Calculated mean nearest-neighbour distance and density (method MACE-MPA-0, code MACE 0.3.16) are tabulated for 6 crystals with the half-Heusler structure that contain arsenic. Unlike the other columns, the mean atomic mass does not come from the calculations but from the formula.

```
crystal,mean nearest-neighbour distance (Å),density (g/cm³),mean atomic mass (u)
ZrCoAs,2.5290,7.504,75.0
TiIrAs,2.5826,9.862,105.0
MnPtAs,2.6033,9.932,108.3
PtGeAs,2.6460,9.974,114.2
ZrIrAs,2.6571,10.302,119.5
HfIrAs,2.6536,12.862,148.5
```

The mean nearest-neighbour distance ranges from 2.5290 Å for ZrCoAs to 2.6571 Å for ZrIrAs. The density follows the mean nearest-neighbour distance in most cases: a larger mean nearest-neighbour distance, a higher density.

ZrIrAs and HfIrAs do not follow this: ZrIrAs has the larger mean nearest-neighbour distance (2.6571 Å against 2.6536 Å), but its density is lower (10.302 g/cm³ against 12.862 g/cm³). TiIrAs 2.5826 Å, ZrIrAs 2.6571 Å, HfIrAs 2.6536 Å: with one element moving down its group, the mean nearest-neighbour distance goes up at some steps and down at others.